Calculated formation energy and lattice parameter a across crystals of space group Fdd2 that contain germanium

The table below lists the formation energy and lattice parameter a of 6 crystals of space group Fdd2 that contain germanium, all calculated with r2SCAN in VASP 6.6.1.

| crystal | formation energy (eV/atom) | a (Å) |
|---|---|---|
| WSiGe | 0.09 | 4.662 |
| MoSiGe | -0.15 | 4.692 |
| VSiGe | -0.23 | 4.637 |
| TaSiGe | -0.26 | 4.865 |
| TiSiGe | -0.43 | 4.912 |
| HfSiGe | -0.44 | 5.118 |

A higher formation energy mostly comes with a smaller lattice parameter a in this table, though not in every case. Exceptions exist. For WSiGe, the formation energy is 0.09 eV/atom and the lattice parameter a 4.662 Å, for VSiGe they are -0.23 eV/atom and 4.637 Å, so the formation energy of WSiGe is higher while its lattice parameter a is larger. Of all entries, WSiGe has the highest formation energy at 0.09 eV/atom, and HfSiGe has the lowest formation energy at -0.44 eV/atom.